Crystals that contain niobium: bulk modulus, density, elastic constant C13 and elastic constant C11

This table covers 6 crystals that contain niobium. It shows bulk modulus, density, elastic constant C13 and elastic constant C11. Each value is a PBEsol result from the unnamed code.

```
crystal	bulk modulus (GPa)	density (g/cm³)	C13 (GPa)	C11 (GPa)
NbMo5 (P4/mmm)	263.79	10.1	159.3	468
Nb8Ru (I4/mmm)	201.06	9.2	149.7	308
NbVC (I-4m2)	204.11	6.8	121.3	405
Ba2ScNbO6 (P4/mmm)	155.70	6.1	81.5	317
NbO2 (I4_1/a)	230.64	6.0	181.8	372
NbAlC2 (P3m1)	190.66	4.9	130.1	295
```

Look at bulk modulus and elastic constant C13 side by side. A higher bulk modulus usually comes with a higher elastic constant C13. Take NbMo5 and NbO2. NbMo5 has the higher bulk modulus, 263.79 GPa against 230.64 GPa. But its elastic constant C13 is lower, 159.3 GPa against 181.8 GPa. The highest elastic constant C13 belongs to NbO2 (181.8 GPa). The lowest elastic constant C13 belongs to Ba2ScNbO6 (81.5 GPa).